For 13 crystals of space group C2/m that contain tin, the minimum direct gap and volume per atom were calculated with r2SCAN, using the unnamed plane-wave code. The values are given in the table below. Unlike the other columns, the mean atomic mass was not calculated but derived from the formula.

```
crystal      minimum direct gap (eV)  volume per atom (Å³)  mean atomic mass (u)
SnPb3S4                        0.344                  26.1                   109
Ce3SnO8                        2.029                  12.8                    56
SnPb3Se4                       0.344                  28.9                   132
HfCd2SnO6                      2.459                  12.4                    62
SnPb3Te4                       0.781                  34.2                   156
SiSn3O8                        2.153                  10.9                    43
ZnSnO3                         1.552                  12.2                    46
Si3Sn                          0.530                  23.3                    51
GeSnTe2                        0.270                  29.7                   112
Sr4SnPbO8                      2.699                  15.5                    57
MgSn2Pb3Te6                    0.820                  32.7                   137
Al2Ga2SnO8                     3.754                  11.1                    34
Sn5PbTe6                       0.253                  32.8                   131
```

Al2Ga2SnO8 is found to have the largest minimum direct gap in the table (3.754 eV), while Sn5PbTe6 has the smallest (0.253 eV). For most entries, a larger volume per atom is accompanied by a smaller minimum direct gap. SnPb3Te4 and GeSnTe2 run against this tendency. Although SnPb3Te4 has the larger volume per atom (34.2 Å³, compared with 29.7 Å³ for GeSnTe2), its minimum direct gap of 0.781 eV is larger than the 0.270 eV of GeSnTe2. A further exception is given by Sr4SnPbO8 and ZnSnO3. The larger volume per atom is found for Sr4SnPbO8 (15.5 Å³ against 12.2 Å³), yet its minimum direct gap (2.699 eV) is larger than that of ZnSnO3 (1.552 eV). Taken together, the 6 crystals that contain oxygen give a mean minimum direct gap of 2.441 eV, the remaining ones a mean of 0.477 eV. Although the volume per atom of SiSn3O8 (10.9 Å³) is close to that of Al2Ga2SnO8 (11.1 Å³), their minimum direct gap differs clearly: 2.153 eV against 3.754 eV. Some of the crystals considered here exist only on paper, and calculations of this kind give no indication of whether all of them can be made.